Here we have 15 crystals of space group Cc. Their maximum zone-centre phonon frequency without LO shift and minimum optical phonon frequency were computed with PET-MAD-S 1.6, using UPET 0.3.1. The mean atomic mass column is not a result of the calculations but follows from the formula.

| crystal | max. phonon at Γ, no LO shift (cm⁻¹) | min. optical phonon at Γ (cm⁻¹) | mean atomic mass (u) |
|---|---|---|---|
| InAuSn3 | 136 | 35.9 | 133.58 |
| BiSbTe3 | 164 | 30.0 | 142.71 |
| SrLa2P2Cl2 | 297 | 51.8 | 71.18 |
| In2SeS2 | 331 | 55.7 | 74.55 |
| InHgAsS3 | 356 | 24.1 | 81.09 |
| NaHgAsS3 | 362 | 34.6 | 65.78 |
| GaAuS3 | 366 | 78.8 | 72.57 |
| Si2Ge3Sn | 393 | 60.8 | 65.46 |
| AlAuS3 | 442 | 82.0 | 64.03 |
| ZrTi3Si4 | 469 | 154.1 | 43.40 |
| AlGaS3 | 496 | 81.1 | 38.58 |
| Si5GeP8 | 526 | 64.1 | 32.92 |
| TiWO5 | 978 | 91.9 | 44.53 |
| Si3Ge3N8 | 987 | 133.3 | 29.59 |
| HfSi3Ge2N8 | 1026 | 91.2 | 37.15 |

The minimum optical phonon frequency runs from 24.1 cm⁻¹ for InHgAsS3 up to 154.1 cm⁻¹ for ZrTi3Si4. The maximum zone-centre phonon frequency without LO shift and the minimum optical phonon frequency tend to go up together: where the maximum zone-centre phonon frequency without LO shift is higher, the minimum optical phonon frequency is mostly higher as well.

Look at InHgAsS3 and InAuSn3 to see that the rule is not strict: InHgAsS3 has a higher maximum zone-centre phonon frequency without LO shift (356 cm⁻¹ against 136 cm⁻¹), but a lower minimum optical phonon frequency (24.1 cm⁻¹ against 35.9 cm⁻¹). Averaged over the 5 crystals that contain silicon, the minimum optical phonon frequency is 100.7 cm⁻¹, compared with 56.6 cm⁻¹ for the rest.